Results for point defects in crystals that contain oxygen: maximum gap near the Fermi level and maximum atomic spin moment

The table below lists the maximum gap near the Fermi level and maximum atomic spin moment of 10 point defects in crystals that contain oxygen, calculated with TPSS in VASP 6.6.1. The structures used here had been relaxed beforehand with PBEsol.

```
crystal,crystal structure,defect,max. gap near the Fermi level (eV),max. spin moment of an atom (μB)
Rb3As5O9,P31m,"Rb vacancy, cell of 33 atoms",3.35,0.10
NaHO,P2_1/m,"F interstitial, cell of 25 atoms",4.01,0.16
Sr2MnO4,I4/mmm,"O interstitial, cell of 29 atoms",0.63,2.52
Si3GeO8,P-4,"Ga-doped, cell of 24 atoms",4.35,0.38
ZnCdW2O8,P2,12.5% F,2.77,0.65
KBe2BO3F2,R32,"As-doped, cell of 36 atoms",3.05,0.38
HfSiO4,F-43m,"Al-doped, cell of 24 atoms",4.98,0.12
TiMnO3,R3c,"Fe-doped, cell of 40 atoms",0.48,4.18
GeC3O8,C2,"Ga-doped, cell of 24 atoms",4.43,0.16
HfO2,P2_1/c,12.5% F,3.56,0.21
```

The maximum gap near the Fermi level ranged from 0.48 eV for Fe-doped TiMnO3 to 4.98 eV for Al-doped HfSiO4. On the whole, the maximum atomic spin moment tended to be smaller where the maximum gap near the Fermi level was larger. Ga-doped Si3GeO8 and the Rb vacancy in Rb3As5O9 went against the tendency. The maximum gap near the Fermi level was larger for Ga-doped Si3GeO8 (4.35 eV) than for the Rb vacancy in Rb3As5O9 (3.35 eV), while the maximum atomic spin moment of Ga-doped Si3GeO8 (0.38 μB) was larger than that of the Rb vacancy in Rb3As5O9 (0.10 μB).